### Table of effective electron mass, Young's modulus and Debye temperature: crystals of space group C2/m

Listed here are the effective electron mass, Young's modulus and Debye temperature of 10 crystals of space group C2/m, as obtained from PBEsol calculations run in Quantum ESPRESSO 7.5.

```
crystal       electron mass (mₑ)  Young's modulus (GPa)  elastic Debye temperature (K)
Mg5ZnSe6                   0.299                  105.3                            370
YSc2Al3N6                  0.352                  348.9                            844
Al2O3                      0.374                  259.8                            836
Na3Li3Br2Cl4               0.381                   40.5                            299
MgAs2O6                    0.426                   86.8                            424
NaLiAl2O4                  0.439                  247.0                            861
ScAlN2                     0.530                  215.0                            704
Li2HF                      0.692                  105.9                            836
LiCo2AgO4                  0.918                   82.4                            338
TiO2                       2.008                  173.5                            609
```

No crystal in the table exceeds the effective electron mass of TiO2, which is 2.008 mₑ, and none falls below that of Mg5ZnSe6, which is 0.299 mₑ. For this set of crystals, the effective electron mass and the Young's modulus appear to vary independently of each other. Compare Al2O3 and Na3Li3Br2Cl4. Their effective electron mass is close (0.374 mₑ against 0.381 mₑ), their Young's modulus is not (259.8 GPa against 40.5 GPa).